# Data set: minimum direct gap and electron affinity of films with (110) faces

Each row of the table corresponds to one of 11 films with (110) faces and gives its minimum direct gap and electron affinity. The values were calculated with SCAN using VASP. The crystal structures used here had already been relaxed with r2SCAN before these calculations were run.

```
crystal       crystal structure             film  minimum direct gap (eV)  electron affinity (eV)
SiGeO4(110)              C222_1           15.0 Å                      5.0                   3.688
InAgSe2(110)              I-42d            4.3 Å                      2.3                   3.931
SrCl2(110)             fluorite           17.1 Å                      5.3                   1.160
SrS(110)              rock salt            8.5 Å                      2.7                   1.643
Mg2C(110)          antifluorite            7.7 Å                      0.5                   3.560
SiC(110)            zinc blende  7.7 Å, H-capped                      2.6                   2.865
AlSb(110)           zinc blende           13.2 Å                      1.5                   4.153
AgGaS2(110)               I-42d            4.1 Å                      3.0                   3.688
GeO2(110)                 I-42d            9.0 Å                      2.8                   5.670
NaSbO2(110)                C2/c            9.2 Å                      2.2                   2.051
Si3Ge(110)                 Pmma  4.1 Å, H-capped                      3.2                   3.027
```

- The electron affinities do not follow the minimum direct gaps in any clear way across this set.
- Of all entries, GeO2(110) has the largest electron affinity, at 5.670 eV, while SrCl2(110) has the smallest electron affinity, at 1.160 eV.
- Averaged over the 3 crystals that contain germanium, the electron affinity is 4.128 eV. For the remaining crystals the mean is 2.881 eV.